The following table holds density of states near the Fermi level and shear modulus of 18 crystals that contain cobalt, as computed with HSE06 in the unnamed code. We take the mean atomic mass from the formula, not from the calculations.

```
crystal	DOS within 0.2 eV of the Fermi level (states/eV per atom)	shear modulus (GPa)	mean atomic mass (u)
Al4Co2RhRu (I4/mmm)	0.2	142.2	53.7
ZrTaCo4Si4 (Cmmm)	0.3	136.6	62.0
NbAl5Co4 (P4/mmm)	0.3	133.7	46.4
Al4Co2CuRu (I4/mmm)	0.2	120.5	48.8
Ta2Al3Co (R-3m)	0.5	112.2	83.6
CoPtSi (half-Heusler)	0.3	87.5	94.0
Al3Co2 (P-3m1)	0.6	83.9	39.8
CoPt3 (Cu3Au type)	0.6	81.7	161.0
TiAl5Co (P4/mmm)	0.3	80.0	34.5
MnCoRhGe (F-43m)	0.3	76.6	72.4
Al3Co (P6_3/mmc)	0.1	76.1	35.0
AlCo2Ge2 (P-3m1)	0.3	73.1	58.0
CoGe2 (I4/mcm)	0.3	70.5	68.1
Ti3Co4Cu (R-3m)	0.4	65.3	55.4
CoGe2 (rutile)	0.3	58.5	68.1
V2Co (I4/mcm)	0.7	51.8	53.6
In4CoPd (P4/mmm)	0.4	35.8	104.1
CoPtH6 (R-3)	0.1	30.8	32.5
```

The shear modulus spans from 30.8 GPa for CoPtH6 to 142.2 GPa for Al4Co2RhRu. The shear modulus and the density of states near the Fermi level vary here without any clear connection. For the 8 entries that contain aluminium, the mean shear modulus comes to 102.7 GPa. The other entries give 69.5 GPa.